### Results for crystals of space group P4mm: volume per atom, elastic constant C33 and elastic constant C12

The table below gives the volume per atom, elastic constant C33 and elastic constant C12 of 11 crystals of space group P4mm, as calculated with PET-MAD-S 1.6 in UPET. The mean atomic mass is listed for reference. It follows from the formula and is not a result of the calculations. These results say nothing about whether each crystal can be made, and some of the crystals exist only on paper.

```
crystal    volume per atom (Å³)  C33 (GPa)  mean atomic mass (u)  C12 (GPa)
NaSr2CBr                   29.6      34.36                    58         17
BaSn2AsP                   35.0      49.35                    96         34
BaPd2SeC                   19.9      60.40                    88        103
PtRhRu2                    14.0     396.18                   125        108
Cu2PtRh                    13.1     227.59                   106        110
Zr2Nb2CN                   15.2     274.49                    66        117
Ti3Al11W2                  15.3     217.48                    51        130
V3ZnCu3Pd                  12.9     189.51                    64        136
ZrHfN2                     11.9     484.29                    74        191
HfTaZnPt                   17.1     208.75                   155        210
HfTi2NbN4                  10.5     444.97                    53        220
```

The elastic constant C12 ranges from 17 GPa for NaSr2CBr to 220 GPa for HfTi2NbN4. Where the elastic constant C12 is higher, the volume per atom is mostly smaller.

An exception is seen with HfTaZnPt and Cu2PtRh: HfTaZnPt has the higher elastic constant C12 (210 GPa against 110 GPa), yet its volume per atom (17.1 Å³) is larger than that of Cu2PtRh (13.1 Å³). Averaged over the 3 crystals that contain hafnium, the elastic constant C12 comes to 207 GPa. The other crystals give a mean of 94 GPa.